Longitudinal speed of sound, volume per atom and bulk modulus computed for a set of crystals that contain aluminium

The longitudinal speed of sound, volume per atom and bulk modulus given here for 12 crystals that contain aluminium are results of SevenNet-0 calculations run in SevenNet.

```
crystal            longitudinal speed of sound (km/s)  volume per atom (Å³)  bulk modulus (GPa)
AlHO2 (Pnma)                                      9.6                   7.5                 157
LuAlGaInO6 (Cm)                                   5.2                  12.0                 108
YbYAl2O6 (P-3m1)                                  6.1                  12.1                 145
AlIn3O6 (R-3)                                     6.2                  12.1                 164
La2YAlO6 (R-3)                                    5.7                  13.4                 132
Y4AlN5 (I4/mmm)                                   7.3                  13.8                 161
Al3InSn2O8 (Cm)                                   4.7                  13.9                  65
LaY2AlO6 (Cmc2_1)                                 6.1                  14.2                 121
Al4CuIr (I422)                                    4.4                  15.4                 110
Al5BAs6 (Pmm2)                                    5.5                  21.8                  71
GaAl3As4 (Pmm2)                                   5.2                  23.6                  65
AlGaSbP (Pmm2)                                    4.6                  24.9                  59
```

- Most crystals with a larger volume per atom show a lower bulk modulus.
- The tendency does not hold for Y4AlN5 and LuAlGaInO6. Although Y4AlN5 has a larger volume per atom, 13.8 Å³ against 12.0 Å³, its bulk modulus of 161 GPa is higher than the 108 GPa of LuAlGaInO6.
- A similar exception appears for AlIn3O6 relative to AlHO2. Its volume per atom is larger (12.1 Å³ against 7.5 Å³), while its bulk modulus is higher (164 GPa against 157 GPa).
- The mean volume per atom is 12.2 Å³ for the 7 crystals that contain oxygen and 19.9 Å³ for the others.